### Computed formation energies across crystals of space group C2/m that contain aluminium

For 15 crystals of space group C2/m that contain aluminium, the table gives formation energies. The values come from r2SCAN calculations that I run in GPAW 26.7.0. The mean atomic mass is not a calculated result. It follows from the formula alone.

```
crystal      mean atomic mass (u)  formation energy (eV/atom)
Sc5AlN6                     27.98                     −2.0010
Sc4AlInN6                   33.81                     −1.6022
YSc4AlIn2N8                 39.84                     −1.3852
YAl5N6                      25.65                     −1.3195
AlB5O                       13.86                     −0.5524
Zr2NbAl9                    43.18                     −0.4883
Ti3Al2Ga                    44.55                     −0.4772
TiNb2Al9                    39.71                     −0.4673
TiNbAl6                     37.83                     −0.4612
Ti2NbAl9                    35.96                     −0.4530
Nb3Al8                      44.96                     −0.3919
LaZrAl8                     44.60                     −0.2265
BaZrAl8                     44.44                     −0.1600
Al5Ag                       40.46                      0.0126
MgAlMo4                     72.51                      0.0696
```

As a rule, though not a strict one, a crystal with a higher formation energy also has a higher mean atomic mass. Against this tendency, Ti2NbAl9 has a higher formation energy than Zr2NbAl9 (−0.4530 eV/atom against −0.4883 eV/atom) and yet a lower mean atomic mass (35.96 u against 43.18 u). Averaged over the crystals that contain scandium, 3 in all, the formation energy is −1.6628 eV/atom. For the rest it is −0.4096 eV/atom. Of all the crystals here, MgAlMo4 comes out with the highest formation energy (0.0696 eV/atom), while Sc5AlN6 has the lowest (−2.0010 eV/atom).